# Elastic constant C33, bulk modulus and elastic constant C44 across a set of crystals that contain nickel

Below are the elastic constant C33, bulk modulus and elastic constant C44 of 13 crystals that contain nickel. All values were calculated with SevenNet-0 using SevenNet 0.13.0. As a caveat, this kind of calculation does not show which of these crystals can be made, and some exist only on paper.

| crystal | structure | C33 (GPa) | bulk modulus (GPa) | C44 (GPa) |
|---|---|---|---|---|
| InNiAu2 | I-4m2 | 135.71 | 114 | 2.38 |
| InNi2AuBi | P3m1 | 109.27 | 95 | 16.77 |
| NiRu2 | P-3m1 | 364.22 | 290 | 16.95 |
| BaZrNi2Sb2 | R3m | 75.24 | 58 | 20.65 |
| Mn2NiCuSb2 | P-4m2 | 114.36 | 89 | 21.02 |
| Al2NiCu | P3m1 | 233.67 | 140 | 32.43 |
| Al5Ni3CuIr | P4mm | 186.60 | 158 | 32.61 |
| Al6CoNiRu | P3m1 | 165.73 | 123 | 36.20 |
| CoNiAsP | P-3m1 | 184.83 | 167 | 37.67 |
| ZrHfNi6B | P4mm | 229.66 | 196 | 49.40 |
| Ni5Cu3 | R-3m | 317.10 | 183 | 52.53 |
| NiPtRu2 | P3m1 | 450.49 | 302 | 54.21 |
| Al2NiRu | P4/mmm | 266.48 | 220 | 59.19 |

Where the bulk modulus is higher, the elastic constant C33 is usually higher too. A case that breaks the pattern is CoNiAsP next to Al2NiCu. Its bulk modulus is higher, 167 GPa compared with 140 GPa, and still its elastic constant C33 is lower, 184.83 GPa compared with 233.67 GPa. None of the other crystals reaches the bulk modulus of NiPtRu2, which is 302 GPa, and none goes below that of BaZrNi2Sb2, which is 58 GPa. Splitting the table, we find a mean bulk modulus of 234 GPa for the 4 crystals that contain ruthenium and 133 GPa for the others.